For this screening we calculated the work function and maximum atomic spin moment of 7 films with (11-20) faces using PBE as implemented in CP2K, and the results are collected in the table.

```
crystal           crystal structure                     film  work function (eV)  max. spin moment of an atom (μB)
CrCuS2(11-20)                   R3m                    5.3 Å               5.066                              3.51
TiInAs2(11-20)                 P3m1                    8.4 Å               4.604                              0.31
MnSb(11-20)               NiAs type                    6.1 Å               4.397                              4.09
Ni(11-20)                       hcp                    5.0 Å               4.278                              0.78
Ta2VN3(11-20)                     –    9 Å, V at the surface               4.003                              1.76
Zr3Hf2Fe(11-20)                   –  10 Å, Fe at the surface               3.318                              1.71
Hf5Mn2Al3(11-20)                  –   8 Å, Mn at the surface               3.110                              3.60
```

We see no clear connection between the work function and the maximum atomic spin moment across these crystals. At the top of the range, the maximum atomic spin moment of MnSb(11-20) is largest, at 4.09 μB. At the bottom sits TiInAs2(11-20), with 0.31 μB.